### Calculated maximum atomic spin moment and maximum gap near the Fermi level for point defects in crystals that contain oxygen

For 10 point defects in crystals that contain oxygen we calculated the maximum atomic spin moment and maximum gap near the Fermi level with PBEsol, using GPAW, and the results are collected in the following table. The geometries were not relaxed in this step, but earlier with r2SCAN.

\begin{tabular}{lrrrr}
\hline
crystal & crystal structure & defect & max. spin moment of an atom (μB) & max. gap near the Fermi level (eV) \\
\hline
MnH4Cl2O2 & C2/m & S-doped, cell of 36 atoms & 4.39 & 0.58 \\
BaTiO3 & Amm2 & Ti-on-Ba antisite, cell of 30 atoms & 0.95 & 2.21 \\
Na2SeO4 & Fddd & Se vacancy, cell of 27 atoms & 0.91 & 1.88 \\
BeTeO4 & I-4 & Au-doped, cell of 30 atoms & 0.45 & 1.53 \\
TiO2 & P6\_222 & 16.7\% Br & 0.35 & 3.21 \\
MgZn2O3 & P3m1 & 8.33\% N & 0.24 & 0.96 \\
TaVO5 & P2\_1/m & 5\% N & 0.23 & 0.77 \\
Zr3TiO8 & P-43m & 12.5\% N & 0.21 & 2.55 \\
ZnI2O6 & P2\_1 & 12.5\% Si & 0.14 & 2.56 \\
CdSnO3 & R-3 & In-doped, cell of 40 atoms & 0.06 & 0.96 \\
\hline
\end{tabular}

In this table the maximum gap near the Fermi level and the maximum atomic spin moment are not related in any clear way. Of the crystals in the table, S-doped MnH4Cl2O2 has the largest maximum atomic spin moment, at 4.39 μB, and In-doped CdSnO3 has the smallest maximum atomic spin moment, at 0.06 μB.